**Crystals that contain nitrogen: volume per atom, elastic constant C13, transverse speed of sound and bulk modulus**

The table lists volume per atom, elastic constant C13, transverse speed of sound and bulk modulus for 15 crystals that contain nitrogen. All values were calculated with PET-OMat-S in UPET 0.3.1.

| crystal | structure | volume per atom (Å³) | C13 (GPa) | transverse speed of sound (km/s) | bulk modulus (GPa) |
|---|---|---|---|---|---|
| Y2AlInN4 | P-4m2 | 15.2 | 103.08 | 2.975 | 119 |
| Hf2NCl | P-6m2 | 14.9 | 47.53 | 2.608 | 125 |
| InBiN2 | R-3m | 15.0 | 115.18 | 2.447 | 152 |
| ScAl2InN4 | P-42m | 12.8 | 123.05 | 4.122 | 155 |
| YScAl2N4 | R3m | 10.8 | 73.13 | 5.150 | 195 |
| Sc2ZrN3 | P-3m1 | 11.7 | 104.17 | 5.425 | 208 |
| HfNb2WN2 | P4mm | 13.6 | 186.56 | 2.397 | 226 |
| ZrHf2MoN4 | P3m1 | 11.8 | 185.04 | 3.372 | 241 |
| TaMoN | P3m1 | 13.0 | 204.31 | 2.504 | 247 |
| Zr2NbCN2 | P-3m1 | 12.0 | 165.07 | 4.535 | 247 |
| ZrNb2CN2 | I4/mmm | 11.6 | 115.85 | 4.357 | 254 |
| ZrHfTaN3 | P-3m1 | 11.5 | 218.81 | 3.111 | 268 |
| TiNb3CN3 | P4/mmm | 10.8 | 135.27 | 4.224 | 280 |
| VRuN2 | P4/mmm | 9.4 | 208.47 | 2.969 | 296 |
| ZrTa4N5 | P-6m2 | 11.2 | 149.13 | 3.885 | 308 |

Sorting by elastic constant C13 roughly sorts by bulk modulus too. The crystals with a higher elastic constant C13 mostly show a higher bulk modulus. The trend fails for HfNb2WN2 and ZrNb2CN2. By elastic constant C13, HfNb2WN2 is ahead: 186.56 GPa against 115.85 GPa. By bulk modulus, the result is lower for HfNb2WN2: 226 GPa against 254 GPa. Y2AlInN4 and Sc2ZrN3 have nearly the same elastic constant C13: 103.08 GPa and 104.17 GPa. Their bulk moduli differ clearly: 119 GPa and 208 GPa. The 3 crystals that contain tantalum have a mean elastic constant C13 of 190.75 GPa. The others average 130.20 GPa.